# Summary of surface energy, work function and mean nearest-neighbour distance across films that contain silicon

I've put the surface energy, work function and mean nearest-neighbour distance of 8 films that contain silicon into the table below. The figures come from PBE calculations run in the unnamed code.

| crystal | crystal structure | film | surface energy (J/m²) | work function (eV) | mean nearest-neighbour distance (Å) |
|---|---|---|---|---|---|
| Si2Ge5C3(11-20) | R3m | 3.5 Å | 0.461 | 4.688 | 1.95 |
| NiPtSiGe(010) | Pmc2_1 | 11.9 Å | 1.706 | 4.676 | 2.37 |
| NiPdSi2(010) | P2_1/m | 5.1 Å | 1.427 | 4.552 | 2.29 |
| WSiGe(110) | I4mm | 13.9 Å | 1.946 | 4.334 | 2.58 |
| WMoSi4(100) | Cmmm | 11.4 Å | 2.236 | 4.229 | 2.56 |
| SiGe2Pb(11-20) | R3m | 6.3 Å | 0.447 | 4.184 | 2.48 |
| LiSiGe(11-20) | R3m | 5.8 Å | 0.709 | 4.004 | 2.49 |
| TiSi(010) | Cmmm | 6.3 Å | 1.124 | 3.573 | 2.64 |

If you compare two crystals, the one with the larger mean nearest-neighbour distance usually has the smaller work function. WSiGe(110) has a larger mean nearest-neighbour distance than SiGe2Pb(11-20) (2.58 Å against 2.48 Å), but its work function, 4.334 eV, is larger than that of SiGe2Pb(11-20), 4.184 eV. The mean nearest-neighbour distance ranges from 1.95 Å for Si2Ge5C3(11-20) up to 2.64 Å for TiSi(010).